Calculated shear modulus, bulk modulus, lattice parameter a and Poisson's ratio for 7 crystals of space group Fm-3m that contain oxygen. Method HSE06, program VASP.

| crystal | shear modulus (GPa) | bulk modulus (GPa) | a (Å) | Poisson's ratio |
|---|---|---|---|---|
| Sr2NbAlO6 | 116.2 | 185.74 | 7.7725 | 0.241 |
| Ba2ZrTiO6 | 109.6 | 175.96 | 8.1620 | 0.242 |
| Ca2NbAlO6 | 113.7 | 192.66 | 7.6558 | 0.254 |
| Ba2TiPbO6 | 91.1 | 155.31 | 8.2356 | 0.255 |
| Sr2LuFeO6 | 80.6 | 154.31 | 7.9798 | 0.278 |
| NbAlPb2O6 | 98.5 | 189.70 | 7.8268 | 0.279 |
| Sr2YFeO6 | 71.8 | 151.12 | 8.0272 | 0.295 |

Range of lattice parameter a: from 7.6558 Å for Ca2NbAlO6 to 8.2356 Å for Ba2TiPbO6. Crystals with a larger lattice parameter a mostly have a lower bulk modulus.

Counterexample: lattice parameter a of Ba2ZrTiO6 is larger than that of Sr2LuFeO6 (8.1620 Å, 7.9798 Å), yet the bulk modulus of Ba2ZrTiO6 is higher (175.96 GPa, 154.31 GPa). Ba2TiPbO6 and Sr2YFeO6 also go against the trend: Ba2TiPbO6 has the larger lattice parameter a (8.2356 Å vs. 8.0272 Å), but its bulk modulus is higher (155.31 GPa vs. 151.12 GPa). Averaged over the 3 crystals that contain niobium, the lattice parameter a is 7.7517 Å. Over the rest it is 8.1012 Å.